Calculated electronic permittivity and bulk modulus of crystals that contain thallium

The table below lists the electronic permittivity and bulk modulus of 18 crystals that contain thallium, as calculated with PBE in VASP.

```
crystal            structure  electronic relative permittivity  bulk modulus (GPa)
CsTlI2                 P-3m1                              3.68                  11
CsTlBrCl                P4mm                              3.19                  11
KTlI2                  P-3m1                              3.81                  12
TlCl             zinc blende                              2.89                  13
CsTlI2                P4/mmm                              4.45                  13
CsTlBr2                P-3m1                              3.28                  13
KTlI2                 P4/mmm                              4.55                  14
CsTlCl2                P-3m1                              3.02                  15
TlI                CsCl type                              6.59                  17
K3TlCl4                Pm-3m                              2.78                  17
KTlCl2                 P-3m1                              3.04                  17
Tl2IBr                P4/mmm                              6.23                  18
TlCl               rock salt                              4.07                  18
TlCl               CsCl type                              5.06                  22
KTiTlF6                 P3m1                              2.65                  25
HfTl2As2S6               P-3                              8.02                  27
NaTiTlF6               F-43m                              2.43                  31
MgTlH3      cubic perovskite                              7.03                  39
```

In CsTlCl2 15 GPa, CsTlBr2 13 GPa, CsTlI2 (P-3m1) 11 GPa, where one element is exchanged for successive members of the same group, the bulk modulus drops from each compound to the next. No tendency linking the bulk modulus to the electronic permittivity could be identified from these data. Separating the 5 crystals that contain caesium from the others gives mean bulk moduli of 13 GPa and 21 GPa, respectively.